Ionisation energy, electron affinity and band gap for a set of films with (11-20) faces

This section reports the ionisation energy, electron affinity and band gap of 8 films with (11-20) faces. The values were computed at the vdW-DF-cx level using SIESTA 5.4.2.

| crystal | crystal structure | film | ionisation energy (eV) | electron affinity (eV) | band gap (eV) |
|---|---|---|---|---|---|
| LiCl(11-20) | wurtzite | 9.8 Å | 7.4 | 1.49 | 5.936 |
| KCaCO3F(11-20) | P-6m2 | 7.7 Å | 5.7 | 1.45 | 4.215 |
| LiAgCl2(11-20) | R3m | 4.0 Å | 6.5 | 3.02 | 3.506 |
| SrCd2SbP(11-20) | P3m1 | 4.5 Å | 4.3 | 3.16 | 1.182 |
| InGaZnO4(11-20) | R3m | 4.9 Å | 5.7 | 4.72 | 1.021 |
| Al2CuAgO4(11-20) | P-6m2 | 4.4 Å | 4.8 | 3.77 | 1.010 |
| GaInTe2(11-20) | R-3m | 4.3 Å | 5.3 | 4.68 | 0.664 |
| InCuO2(11-20) | R3m | 3.5 Å | 5.1 | 4.49 | 0.637 |

The electron affinity ranges from 1.45 eV for KCaCO3F(11-20) to 4.72 eV for InGaZnO4(11-20). The band gap and the electron affinity tend to move in opposite directions. The tendency does not hold for InGaZnO4(11-20) and InCuO2(11-20): InGaZnO4(11-20) has the larger band gap, 1.021 eV against 0.637 eV, but a larger electron affinity, 4.72 eV against 4.49 eV. Averaged over the 3 crystals that contain indium, the electron affinity is 4.63 eV. The remaining crystals average 2.58 eV.